### The mean nearest-neighbour distance, density and formation energy of crystals of two elements

None of the numbers below were measured. The mean nearest-neighbour distance, density and formation energy of these 6 crystals of two elements were calculated with SevenNet-l3i5 in SevenNet 0.13.0.

| crystal | mean nearest-neighbour distance (Å) | density (g/cm³) | formation energy (eV/atom) |
|---|---|---|---|
| Fe3Sb (Cu3Au type) | 2.68 | 8.808 | 0.088 |
| Au2O3 (Fdd2) | 2.02 | 10.443 | -0.034 |
| Cr2C (P-3m1) | 1.96 | 6.498 | -0.144 |
| InS (rock salt) | 2.83 | 5.408 | -0.430 |
| SiSe2 (Fdd2) | 2.31 | 3.217 | -0.458 |
| ZrO2 (P4_2/mnm) | 2.13 | 5.116 | -3.292 |

Fe3Sb has the highest formation energy in the table, at 0.088 eV/atom, and ZrO2 the lowest, at -3.292 eV/atom. Look down the table and a trend appears: crystals whose density is higher usually have a formation energy that is higher. Compare Au2O3 with Fe3Sb. Au2O3 has a higher density, 10.443 g/cm³ against 8.808 g/cm³, and still its formation energy, at -0.034 eV/atom, is lower than that of Fe3Sb, at 0.088 eV/atom.